**Crystals of space group F-43m compared by Poisson's ratio and transverse speed of sound**

Using SIESTA with LDA, we calculated the Poisson's ratio and transverse speed of sound of 13 crystals of space group F-43m. Here are the numbers.

| crystal | Poisson's ratio | transverse speed of sound (km/s) |
|---|---|---|
| Li2CuPb | 0.27 | 2.09 |
| Li2AlPt | 0.31 | 2.41 |
| ZnCdRh4O8 | 0.40 | 2.49 |
| SnSiO4 | 0.42 | 2.61 |
| Li2CuSn | 0.25 | 2.73 |
| Li2AlPd | 0.31 | 2.75 |
| Li2CuSb | 0.23 | 2.82 |
| TiMnIrGe | 0.31 | 3.08 |
| LiCoIrSi | 0.27 | 3.32 |
| MgGa4CdO8 | 0.34 | 3.34 |
| BaSrScTaO6 | 0.24 | 4.02 |
| ZnAl4CdO8 | 0.32 | 4.04 |
| Mg4SiSnO8 | 0.29 | 4.38 |

For the transverse speed of sound, the range runs from 2.09 km/s for Li2CuPb up to 4.38 km/s for Mg4SiSnO8. The transverse speed of sound does not follow the Poisson's ratio in any obvious way here. If we take only the 6 crystals that contain oxygen, the mean transverse speed of sound is 3.48 km/s. For the rest it is 2.74 km/s.